# Computed formation energy, longitudinal speed of sound and elastic constant C11 for crystals that contain zirconium

The table below has 14 crystals that contain zirconium in it. The columns are formation energy, longitudinal speed of sound and elastic constant C11. None of it is measured. It all comes from PET-OMat-S runs in UPET.

```json
[
  {"crystal": "ZrAs (rock salt)", "formation energy (eV/atom)": -1.0864, "longitudinal speed of sound (km/s)": 5.18, "C11 (GPa)": 278.1},
  {"crystal": "ZrGeN2 (P4/mmm)", "formation energy (eV/atom)": -0.5680, "longitudinal speed of sound (km/s)": 6.62, "C11 (GPa)": 307.2},
  {"crystal": "Zr2HfW3N6 (P-6)", "formation energy (eV/atom)": -1.0656, "longitudinal speed of sound (km/s)": 6.37, "C11 (GPa)": 446.6},
  {"crystal": "Zr2TiNbN4 (P4/mmm)", "formation energy (eV/atom)": -1.5475, "longitudinal speed of sound (km/s)": 7.81, "C11 (GPa)": 513.8},
  {"crystal": "ZrN (rock salt)", "formation energy (eV/atom)": -1.8160, "longitudinal speed of sound (km/s)": 7.55, "C11 (GPa)": 485.1},
  {"crystal": "Zr2Hf2NbVN6 (P3m1)", "formation energy (eV/atom)": -1.5294, "longitudinal speed of sound (km/s)": 6.61, "C11 (GPa)": 390.9},
  {"crystal": "Zr3N2 (R3m)", "formation energy (eV/atom)": -1.4261, "longitudinal speed of sound (km/s)": 5.95, "C11 (GPa)": 302.4},
  {"crystal": "ZrTiNbN3 (P3m1)", "formation energy (eV/atom)": -1.4931, "longitudinal speed of sound (km/s)": 7.87, "C11 (GPa)": 410.9},
  {"crystal": "Zr2PC (P-3m1)", "formation energy (eV/atom)": -1.0163, "longitudinal speed of sound (km/s)": 6.75, "C11 (GPa)": 276.9},
  {"crystal": "Zr2FeCu3 (R-3m)", "formation energy (eV/atom)": -0.0912, "longitudinal speed of sound (km/s)": 4.74, "C11 (GPa)": 176.3},
  {"crystal": "ZrMoTe8 (P422)", "formation energy (eV/atom)": -0.3521, "longitudinal speed of sound (km/s)": 2.81, "C11 (GPa)": 69.6},
  {"crystal": "ZrVN2 (R-3m)", "formation energy (eV/atom)": -1.3490, "longitudinal speed of sound (km/s)": 7.64, "C11 (GPa)": 359.2},
  {"crystal": "ZrTa2Nb2WN6 (P-6)", "formation energy (eV/atom)": -1.0606, "longitudinal speed of sound (km/s)": 6.78, "C11 (GPa)": 464.9},
  {"crystal": "Zr4NbCrN6 (P-3m1)", "formation energy (eV/atom)": -1.4316, "longitudinal speed of sound (km/s)": 7.54, "C11 (GPa)": 415.1}
]
```

The formation energy runs from -1.8160 eV/atom for ZrN up to -0.0912 eV/atom for Zr2FeCu3. Now compare the formation energy with the elastic constant C11. A higher formation energy mostly comes with a lower elastic constant C11.

Here's an exception. The formation energy of ZrTa2Nb2WN6, -1.0606 eV/atom, is higher than the -1.5294 eV/atom of Zr2Hf2NbVN6. Even so, the elastic constant C11 of ZrTa2Nb2WN6 is higher: 464.9 GPa, where Zr2Hf2NbVN6 has 390.9 GPa. There are 10 crystals here that contain nitrogen. On average their formation energy is -1.3287 eV/atom, against -0.6365 eV/atom for the remaining ones.

Calculations like these do not show if all these crystals can be made. Some of them exist only on paper.